**Mean nearest-neighbour distance, ionisation energy and minimum direct gap across films with (11-20) faces**

The table below lists 13 films with (11-20) faces with their mean nearest-neighbour distance, ionisation energy and minimum direct gap, all of them calculated with PBE in GPAW 26.7.0.

```
crystal            crystal structure                    film  mean nearest-neighbour distance (Å)  ionisation energy (eV)  minimum direct gap (eV)
ZnS(11-20)                    P6_3mc                   9.6 Å                                 2.31                   6.153                    2.471
Cd2SeS(11-20)                      –  8 Å, Se at the surface                                 2.55                   5.967                    1.782
ZnSe(11-20)                        –  8 Å, Se at the surface                                 2.42                   5.875                    2.081
Al3InP4(11-20)                  P3m1                   7.9 Å                                 2.37                   5.673                    1.887
InN(11-20)                  wurtzite                   9.0 Å                                 2.14                   5.347                    0.419
GaAs(11-20)                 wurtzite                   6.1 Å                                 2.48                   5.316                    1.365
InAlSb2(11-20)                  P3m1                   9.1 Å                                 2.72                   4.896                    1.285
Ge2SnTeSe2(11-20)               P3m1                   6.2 Å                                 2.61                   4.864                    0.908
SnPbTe3(11-20)                   R3m                   6.5 Å                                 2.88                   4.745                    0.474
Si6SnC(11-20)                    R3m                   3.8 Å                                 2.13                   4.670                    0.551
ZrSiC2(11-20)                    R3m                   8.3 Å                                 1.95                   3.664                    0.825
NaAuTe(11-20)               P6_3/mmc                   4.7 Å                                 2.76                   3.578                    0.536
Cs2PtC2(11-20)                 P-3m1                   5.8 Å                                 2.16                   1.185                    1.169
```

If you run down the column, ZnS(11-20) has the largest minimum direct gap at 2.471 eV, and InN(11-20) has the smallest at 0.419 eV. There is a tendency here: where the ionisation energy is higher, the minimum direct gap is usually larger too. Compare InN(11-20) with Cs2PtC2(11-20). The ionisation energy is higher for InN(11-20) (5.347 eV against 1.185 eV), but the minimum direct gap of InN(11-20) is smaller (0.419 eV against 1.169 eV).